### Crystals of space group R3m that contain tellurium: density, volume per atom, lattice parameter c and band gap

The density, volume per atom, lattice parameter c and band gap given here for 8 crystals of space group R3m that contain tellurium come from LAK calculations in VASP.

```json
[
  {"crystal": "KLaTeS", "density (g/cm³)": 4.053, "volume per atom (Å³)": 34.583, "c (Å)": 23.422, "band gap (eV)": 2.10},
  {"crystal": "MgZnTe2", "density (g/cm³)": 4.419, "volume per atom (Å³)": 32.400, "c (Å)": 22.154, "band gap (eV)": 1.94},
  {"crystal": "KScTeS", "density (g/cm³)": 3.596, "volume per atom (Å³)": 28.138, "c (Å)": 23.316, "band gap (eV)": 1.21},
  {"crystal": "Zn2TeSe", "density (g/cm³)": 5.193, "volume per atom (Å³)": 26.968, "c (Å)": 20.762, "band gap (eV)": 1.17},
  {"crystal": "MgHgTe2", "density (g/cm³)": 5.501, "volume per atom (Å³)": 36.230, "c (Å)": 22.781, "band gap (eV)": 0.50},
  {"crystal": "Mg2TeSe", "density (g/cm³)": 3.481, "volume per atom (Å³)": 30.435, "c (Å)": 21.684, "band gap (eV)": 2.56},
  {"crystal": "AlCuTe2", "density (g/cm³)": 4.953, "volume per atom (Å³)": 28.978, "c (Å)": 21.214, "band gap (eV)": 0.00},
  {"crystal": "ZnCdTe2", "density (g/cm³)": 5.338, "volume per atom (Å³)": 33.677, "c (Å)": 22.484, "band gap (eV)": 1.19}
]
```

A larger band gap tends to go with a lower density. Against this, ZnCdTe2 has a larger band gap than AlCuTe2 (1.19 eV against 0.00 eV) but a higher density (5.338 g/cm³ against 4.953 g/cm³).

The band gap is largest for Mg2TeSe and smallest for AlCuTe2, at 2.56 eV and 0.00 eV. With almost equal band gap, 1.21 eV for KScTeS and 1.19 eV for ZnCdTe2, the two differ clearly in density: 3.596 g/cm³ against 5.338 g/cm³.